We look at 11 crystals that contain calcium. Their mean nearest-neighbour distance and Young's modulus were calculated with SevenNet-l3i5. The code was SevenNet.

```
crystal              structure  mean nearest-neighbour distance (Å)  Young's modulus (GPa)
BaCa2PbO                P4/mmm                                2.759                   46.3
Ca3MnO4                 P4/mmm                                2.318                  164.8
Ba2CaTa3O9               P-3m1                                2.211                  176.3
Ca3In2                  P4/mbm                                3.334                   32.2
Ca4ZnO5                   R-3m                                2.355                  107.4
Cs2CaHgF6                Fm-3m                                2.488                   45.0
Ca2Ti2O5                P4/mmm                                2.106                  160.1
CsCaF3        cubic perovskite                                2.480                   67.5
CaSn2Pb                 P4/mmm                                3.427                   22.1
CaLaRu2O6                Fm-3m                                2.145                  126.5
Sr2Ca2Al6O13              Fmm2                                1.893                   84.9
```

The mean nearest-neighbour distance ranges from 1.893 Å for Sr2Ca2Al6O13 to 3.427 Å for CaSn2Pb. Sort the crystals by Young's modulus. The mean nearest-neighbour distance then mostly falls along the list. So a higher Young's modulus tends to go with a smaller mean nearest-neighbour distance. Compare Ca3MnO4 with Sr2Ca2Al6O13. Ca3MnO4 has the higher Young's modulus: 164.8 GPa against 84.9 GPa. Its mean nearest-neighbour distance is larger, though: 2.318 Å against 1.893 Å.